The table lists formation energy and volume per atom for 14 crystals that contain gallium, calculated with MACE-MPA-0 in MACE.

\begin{tabular}{lrr}
\hline
crystal & formation energy (eV/atom) & volume per atom (Å³) \\
\hline
Zn2GaNi3 (P4/mmm) & -0.30 & 12.219 \\
Al2Ga2AsP3 (R3m) & -0.50 & 21.398 \\
NbGaO4 (P2/c) & -2.42 & 11.117 \\
Ga3InBi4 (Cm) & 0.02 & 34.150 \\
DyGaO3 (R3c) & -2.83 & 11.689 \\
Sc3Ga2N5 (Immm) & -1.18 & 10.788 \\
AlGa2As2P (Imm2) & -0.44 & 22.577 \\
Ga6As3P2N (P31m) & -0.29 & 20.493 \\
Al2Ga2InAs2P3 (Cm) & -0.43 & 22.891 \\
Sr2GaSbO6 (I4/m) & -2.38 & 12.710 \\
AlGa4InP6 (P3m1) & -0.41 & 21.893 \\
Ga3P2N (Imm2) & -0.32 & 17.470 \\
AlGaCoRu (P4mm) & -0.46 & 12.872 \\
Al2GaInCd2O8 (Pm) & -2.05 & 12.047 \\
\hline
\end{tabular}

Crystals with a larger volume per atom mostly have a higher formation energy. Not every pair follows this. For Al2Ga2AsP3 the volume per atom is 21.398 Å³, for Zn2GaNi3 it is 12.219 Å³, yet the formation energy of Al2Ga2AsP3, at -0.50 eV/atom, is lower than the -0.30 eV/atom of Zn2GaNi3. Al2Ga2InAs2P3 against Ga6As3P2N breaks the tendency too. The volume per atom of Al2Ga2InAs2P3 is larger (22.891 Å³ vs. 20.493 Å³), but its formation energy, -0.43 eV/atom, is lower than the -0.29 eV/atom of Ga6As3P2N. The formation energy ranges from -2.83 eV/atom for DyGaO3 to 0.02 eV/atom for Ga3InBi4.

Calculations like these leave open whether each crystal can be made. A few have never existed outside of paper.